## Formation energy and maximum atomic spin moment of crystals of space group C2/m

The table lists the formation energy and maximum atomic spin moment of 11 crystals of space group C2/m, calculated with PBEsol in VASP. We take the mean atomic mass from the chemical formula. No calculation is needed for it.

<table>
<tr><th>crystal</th><th>mean atomic mass (u)</th><th>formation energy (eV/atom)</th><th>max. spin moment of an atom (μB)</th></tr>
<tr><td>Li2FeS3</td><td>27.7</td><td>-0.826</td><td>1.638</td></tr>
<tr><td>FePd3</td><td>93.8</td><td>-0.046</td><td>3.133</td></tr>
<tr><td>Ta2Nb2CrN5</td><td>67.0</td><td>-1.038</td><td>2.378</td></tr>
<tr><td>Nb3CrN4</td><td>48.3</td><td>-1.029</td><td>2.214</td></tr>
<tr><td>Fe2Ni3</td><td>57.6</td><td>-0.028</td><td>2.574</td></tr>
<tr><td>Cr2GaAuO4</td><td>54.3</td><td>-1.450</td><td>2.700</td></tr>
<tr><td>Mg3CuO4</td><td>25.1</td><td>-2.200</td><td>0.593</td></tr>
<tr><td>MnBiS2Cl</td><td>72.7</td><td>-0.625</td><td>4.357</td></tr>
<tr><td>Fe2Co4Ni</td><td>58.0</td><td>0.033</td><td>2.482</td></tr>
<tr><td>MnCr2Te4</td><td>95.6</td><td>-0.126</td><td>3.630</td></tr>
<tr><td>TaFePb2O6</td><td>74.7</td><td>-1.820</td><td>3.989</td></tr>
</table>

The maximum atomic spin moment ranges from 0.593 μB for Mg3CuO4 to 4.357 μB for MnBiS2Cl. As a rule, the mean atomic mass is higher where the maximum atomic spin moment is larger. Cr2GaAuO4 runs against this tendency: its maximum atomic spin moment is larger than that of Ta2Nb2CrN5 (2.700 μB against 2.378 μB), yet its mean atomic mass is lower (54.3 u against 67.0 u).